**Comparison of point defects in crystals that contain boron by density of states near the Fermi level, change in volume per atom and distance to the site's neighbours**

Here you will find 9 point defects in crystals that contain boron with their density of states near the Fermi level, change in volume per atom and distance to the site's neighbours, each value calculated using LDA as implemented in GPAW.

```
crystal,crystal structure,defect,DOS within 0.4 eV of the Fermi level (states/eV per atom),change in volume (%),mean distance to neighbours (Å)
WMoB4,R3m,6.25% C,0.287,-0.689,1.6760
YB4,P4/mbm,"Se-doped, cell of 40 atoms",0.133,4.468,2.0486
LaRh3B,Pm-3m,25% Al,0.636,5.426,2.3066
B13C2,R-3m,7.69% N,0.072,-4.562,1.7857
MgTiB4,P6/mmm,25% C,0.245,-4.419,1.6748
Al3B5As8,Cm,10% Si,0.133,2.520,2.3200
VB2,P6/mmm,"P-doped, cell of 24 atoms",0.437,4.143,1.8484
NbB2,P6/mmm,12.5% Al,0.329,9.469,2.0060
MoB2,P6/mmm,"Al-doped, cell of 24 atoms",0.477,5.054,1.9874
```

By and large, the change in volume per atom and the density of states near the Fermi level rise together here: where the change in volume per atom is larger, the density of states near the Fermi level is usually higher too. A case that breaks the pattern is Se-doped YB4. Its change in volume per atom of 4.468 % is larger than the −0.689 % of WMoB4 with 6.25% C, and yet its density of states near the Fermi level, at 0.133 states/eV per atom, is lower than the 0.287 states/eV per atom of WMoB4 with 6.25% C. Of all entries, LaRh3B with 25% Al has the highest density of states near the Fermi level (0.636 states/eV per atom) and B13C2 with 7.69% N has the lowest density of states near the Fermi level (0.072 states/eV per atom).